Calculated density and lattice parameter a of crystals of space group I-42m that contain arsenic

Listed below are 16 crystals of space group I-42m that contain arsenic together with their density and lattice parameter a. These quantities were computed at the PBEsol level, and Quantum ESPRESSO was used for all calculations.

| crystal | density (g/cm³) | a (Å) |
|---|---|---|
| K3AsS4 | 1.9 | 6.8151 |
| Na3AsS4 | 2.1 | 6.2602 |
| B4AsP3 | 3.6 | 4.5842 |
| GaAl3As4 | 4.1 | 5.6774 |
| Al4Sb3As | 4.1 | 6.0359 |
| Al2GaAsN4 | 4.5 | 4.5661 |
| Cu3AsS4 | 4.6 | 5.2275 |
| Ag3AsS4 | 5.0 | 5.6310 |
| AlGa2InAs4 | 5.0 | 5.7646 |
| AlIn3As4 | 5.2 | 5.9812 |
| Ga3InAs4 | 5.4 | 5.7716 |
| In8As7P | 5.5 | 6.0649 |
| BeCdSn2As4 | 5.5 | 5.8789 |
| Cu3AsSe4 | 5.8 | 5.5317 |
| BeCdPb2As4 | 6.7 | 6.0076 |
| Au3AsS4 | 7.6 | 5.5778 |

The density ranges from 1.9 g/cm³ for K3AsS4 to 7.6 g/cm³ for Au3AsS4. The density does not vary in any systematic way with the lattice parameter a for these crystals. A steady increase of the density is observed down the group in the series Cu3AsS4 4.6 g/cm³, Ag3AsS4 5.0 g/cm³, Au3AsS4 7.6 g/cm³. The lattice parameter a of Ag3AsS4 and Au3AsS4 is almost the same (5.6310 Å and 5.5778 Å), but their density differs clearly (5.0 g/cm³ and 7.6 g/cm³).